For 19 crystals that contain arsenic, we calculated minimum direct gap, effective electron mass and effective hole mass with r2SCAN in VASP. The results are in the table. Geometries were taken from an earlier relaxation with PBEsol. The column with mean atomic mass needs no calculation. The formula fixes it. These results say nothing about whether all the crystals can be made. Some exist only in calculations.

\begin{tabular}{lrrrrr}
\hline
crystal & structure & minimum direct gap (eV) & electron mass (mₑ) & hole mass (mₑ) & mean atomic mass (u) \\
\hline
Al2AsP & R3m & 2.6 & 0.32 & 0.307 & 40 \\
Al5As4P & R3m & 2.6 & 0.32 & 0.294 & 47 \\
Al3Ga2Sb2As3 & Cm & 1.4 & 0.27 & 0.198 & 69 \\
CaZn2As2 & P-3m1 & 0.9 & 0.20 & 0.183 & 64 \\
Al5InAs4P2 & Pmm2 & 1.7 & 0.31 & 0.288 & 51 \\
Ga3AlAs4 & R3m & 1.2 & 0.07 & 0.148 & 67 \\
AlGa6As4P3 & R3m & 1.4 & 0.20 & 0.208 & 60 \\
BaCdAsF & P4/nmm & 1.3 & 0.26 & 0.424 & 86 \\
RuAsP & Pmn2\_1 & 1.0 & 0.67 & 0.902 & 69 \\
AlGaSbAs & R3m & 0.9 & 0.22 & 0.149 & 73 \\
Ga5AsP4 & R3m & 1.7 & 0.31 & 0.229 & 55 \\
Al6As5P & P3m1 & 2.5 & 0.32 & 0.295 & 47 \\
BaInAs & P3m1 & 1.0 & 0.45 & 0.248 & 109 \\
AlGaInAs3 & Cm & 1.1 & 0.07 & 0.155 & 73 \\
AlIn2AsP2 & I-4m2 & 1.4 & 0.11 & 0.212 & 66 \\
Ga5As4P & R3m & 1.2 & 0.08 & 0.144 & 68 \\
In6AsP5 & C222 & 1.0 & 0.07 & 0.152 & 77 \\
Al3Sb2As & P3m1 & 0.8 & 0.14 & 0.219 & 67 \\
PdAs2 & C2/c & 0.7 & 0.21 & 0.231 & 85 \\
\hline
\end{tabular}

A larger effective hole mass tends to go with a larger effective electron mass. Not all crystals follow this. BaCdAsF has a larger effective hole mass than BaInAs, 0.424 mₑ against 0.248 mₑ. Its effective electron mass, 0.26 mₑ, is still smaller than the 0.45 mₑ of BaInAs.